## Table of density of states near the Fermi level and maximum shift of a host atom for point defects in crystals that contain tellurium

Using the unnamed code with r2SCAN+D3(BJ), we calculated the density of states near the Fermi level and maximum shift of a host atom of 8 point defects in crystals that contain tellurium. The table summarises these values.

```
crystal     crystal structure                                             defect  DOS within 0.4 eV of the Fermi level (states/eV per atom)  max. shift of a host atom (Å)
HfTaTeSe3                  Pm         Se vacancy (site 3 of 6), cell of 23 atoms                                                      0.357                           0.48
Zr3TiTe7Se               P3m1  Ti-on-Te antisite (site 6 of 7), cell of 36 atoms                                                      0.574                           0.16
BiSb3Te6                   Cm         Sb vacancy (site 3 of 3), cell of 29 atoms                                                      0.201                           0.76
PtTeS                   P-3m1        Pt vacancy (next to 6 Te), cell of 23 atoms                                                      0.235                           0.71
HfPtTe2Se2               P3m1                       Pt vacancy, cell of 23 atoms                                                      0.435                           0.38
Hf2TeSe2S                P3m1                Se-on-Te antisite, cell of 24 atoms                                                      0.089                           0.04
CuTe                     Pmmn                       Te vacancy, cell of 31 atoms                                                      0.408                           0.74
Sb8Te3                   R-3m                  Sb interstitial, cell of 34 atoms                                                      0.282                           0.88
```

The maximum shift of a host atom ranges from 0.04 Å for the Se-on-Te antisite in Hf2TeSe2S up to 0.88 Å for the Sb interstitial in Sb8Te3. For this set of crystals, the maximum shift of a host atom and the density of states near the Fermi level vary without any clear link between them. For the 4 crystals that contain selenium, the mean maximum shift of a host atom comes to 0.27 Å. The remaining crystals average 0.77 Å.